This table holds calculated volume per atom and formation energy for 12 crystals that contain phosphorus. The method is HSE06, and the program is VASP 6.6.1. Unlike the other columns, the mean atomic mass is taken from the formula alone.

| crystal | structure | volume per atom (Å³) | formation energy (eV/atom) | mean atomic mass (u) |
|---|---|---|---|---|
| Ga3CuAsPTe2 | I2_12_12_1 | 24.416 | -0.43 | 79 |
| Zn4Si3SnP8 | C2 | 19.928 | -0.33 | 45 |
| MgP4 | P2_1/c | 19.503 | -0.38 | 30 |
| Al5InP6 | P3m1 | 21.276 | -0.64 | 36 |
| GaIn6P7 | R3 | 24.789 | -0.34 | 70 |
| AlCdPS | R3m | 22.515 | -0.74 | 51 |
| CaPbP2 | I-42d | 29.663 | -0.31 | 77 |
| Al2Ga2Sb3P | Cmm2 | 26.724 | -0.30 | 74 |
| In2BiP | P-4m2 | 31.494 | -0.11 | 117 |
| Zn2Ge2Sb3P | C2 | 26.210 | -0.09 | 84 |
| AlGa3Sb3P | R3m | 26.643 | -0.28 | 79 |
| CaMgPb2P4 | I-4 | 28.428 | -0.21 | 75 |

The formation energy ranges from -0.74 eV/atom for AlCdPS up to -0.09 eV/atom for Zn2Ge2Sb3P. Crystals with a higher formation energy mostly have a larger volume per atom too. Compare Zn2Ge2Sb3P and CaPbP2. The formation energy of Zn2Ge2Sb3P is higher, -0.09 eV/atom against -0.31 eV/atom, but its volume per atom is smaller: 26.210 Å³ against 29.663 Å³. Of the crystals here, 4 contain aluminium. The formation energy averages -0.49 eV/atom among them and -0.28 eV/atom among the rest.

Some of these crystals exist only on paper, and calculations like these do not tell whether all of them can be made.